In this table, 18 crystals that contain germanium appear with their Poisson's ratio, mean nearest-neighbour distance and longitudinal speed of sound. None of the numbers were measured. All were calculated with MACE-MPA-0 in MACE 0.3.16.

```
crystal            Poisson's ratio  mean nearest-neighbour distance (Å)  longitudinal speed of sound (km/s)
BaSi3GeO9 (P-6c2)            0.275                               1.7344                               7.252
SiGe5N8 (I-4)                0.282                               1.8248                               7.761
TiSi2GeO8 (Immm)             0.228                               1.8276                               9.913
YTaGe2O8 (I-4m2)             0.321                               1.8384                               6.848
HfGeO4 (C2/m)                0.406                               1.8532                               5.183
GeB4 (R-3m)                  0.321                               1.8588                               7.981
Zr3GeO8 (P-43m)              0.341                               1.9854                               7.620
GeSn3O8 (C2/m)               0.281                               1.9862                               6.844
CoNi2RuGe4 (Pm)              0.312                               2.3902                               5.069
NiPdSiGe (Pmn2_1)            0.327                               2.3970                               5.190
Pt2SiGe (P2_1/c)             0.359                               2.4653                               4.284
CoNi2Ge6 (Immm)              0.354                               2.4702                               4.886
Pd6SiGe2 (P-62m)             0.357                               2.5198                               4.784
Pt6SiGe3 (C2/m)              0.365                               2.5632                               4.162
RuGe (CsCl type)             0.349                               2.6197                               5.921
HfTiSi2Ge2 (C2)              0.242                               2.6473                               5.881
CaSiGe (R3m)                 0.240                               2.6723                               5.903
Ge3Te2S (I4/mmm)             0.262                               2.8038                               4.056
```

At the top end of the mean nearest-neighbour distance range stands Ge3Te2S with 2.8038 Å. The bottom end is BaSi3GeO9 with 1.7344 Å. Sorting by mean nearest-neighbour distance brings out a trend: the longitudinal speed of sound is mostly lower where the mean nearest-neighbour distance is larger, even if not in every case.

Not every pair follows this. CaSiGe has a larger mean nearest-neighbour distance than Pt2SiGe, 2.6723 Å against 2.4653 Å, yet its longitudinal speed of sound is higher: 5.903 km/s against 4.284 km/s. In the comparison of RuGe with CoNi2RuGe4, the tendency breaks down as well. The mean nearest-neighbour distance is larger for RuGe (2.6197 Å) than for CoNi2RuGe4 (2.3902 Å), but the longitudinal speed of sound of RuGe, 5.921 km/s, is higher than the 5.069 km/s found for CoNi2RuGe4. For TiSi2GeO8 the mean nearest-neighbour distance is 1.8276 Å, for HfGeO4 it is 1.8532 Å, almost the same. The longitudinal speed of sound differs clearly, with 9.913 km/s for TiSi2GeO8 and 5.183 km/s for HfGeO4.

Some of these crystals exist only on paper. The calculations do not tell whether all of them can be made.